**Results for point defects in crystals that contain indium: defect formation energy and outward shift of the neighbours**

This table holds the calculated defect formation energy and outward shift of the neighbours of 7 point defects in crystals that contain indium. The calculations were done in GPAW 26.7.0 at the PBEsol level.

```
crystal       crystal structure                                             defect  defect formation energy (eV)  mean outward shift of neighbours (Å)
KGa2In2                  I4/mmm                Ga-on-In antisite, cell of 25 atoms                         0.062                                -0.107
In2S3                      R-3c                        S vacancy, cell of 29 atoms                         1.048                                -0.182
InAs                   wurtzite                As-on-In antisite, cell of 36 atoms                         1.159                                -0.026
Ga3In3Sb2As4                 Cm  Ga-on-As antisite (site 4 of 4), cell of 24 atoms                         1.589                                -0.003
AlIn5As6                   P3m1  Al-on-As antisite (site 4 of 6), cell of 36 atoms                         2.251                                 0.017
InTlS2                     R-3m                       In vacancy, cell of 27 atoms                         4.097                                 0.189
InN                 zinc blende                       In vacancy, cell of 31 atoms                         6.555                                 0.230
```

The largest outward shift of the neighbours in the table belongs to the In vacancy in InN, with 0.230 Å, and the smallest to the S vacancy in In2S3, with -0.182 Å. On the whole, a higher defect formation energy tends to come with a larger outward shift of the neighbours. This does not hold for the S vacancy in In2S3 and the Ga-on-In antisite in KGa2In2. The defect formation energy of the S vacancy in In2S3 is higher (1.048 eV against 0.062 eV), but its outward shift of the neighbours of -0.182 Å is smaller than the -0.107 Å of the Ga-on-In antisite in KGa2In2. Each defect is neutral, and its energy assumes that atoms are exchanged with the pure elements.